The table lists the electron affinity and band gap of 9 films that contain sulfur, calculated with rev-vdW-DF2 in CP2K. A prior relaxation with PBEsol provided the crystal structures for these calculations.

| crystal | crystal structure | film | electron affinity (eV) | band gap (eV) |
|---|---|---|---|---|
| CsCSN(100) | Pnma | 4.0 Å | 1.8 | 3.9 |
| Cd2SeS(11-20) | R3m | 8.4 Å | 4.5 | 1.5 |
| GeS2(110) | I-42d | 9.8 Å | 4.4 | 1.9 |
| ZnCd2SeS2(100) | I-4m2 | 6.1 Å | 4.2 | 1.5 |
| GaInS2(100) | Pmn2_1 | 3.8 Å | 4.4 | 1.2 |
| Zn3Hg2S5(11-20) | R3m | 5.9 Å | 4.3 | 1.8 |
| HfSnS4(110) | Imma | 7.7 Å | 5.5 | 0.9 |
| Ga2SeS2(010) | Cc | 6.6 Å | 4.1 | 1.8 |
| Zn3CdHgS5(11-20) | R3m | 7.8 Å | 4.3 | 1.7 |

Where the electron affinity is larger, the band gap is usually smaller. Compare GeS2(110) and ZnCd2SeS2(100): the electron affinity is 4.4 eV for GeS2(110) and 4.2 eV for ZnCd2SeS2(100), yet the band gap of GeS2(110), 1.9 eV, is larger than that of ZnCd2SeS2(100), 1.5 eV. The largest band gap in the table belongs to CsCSN(100) (3.9 eV), the smallest to HfSnS4(110) (0.9 eV).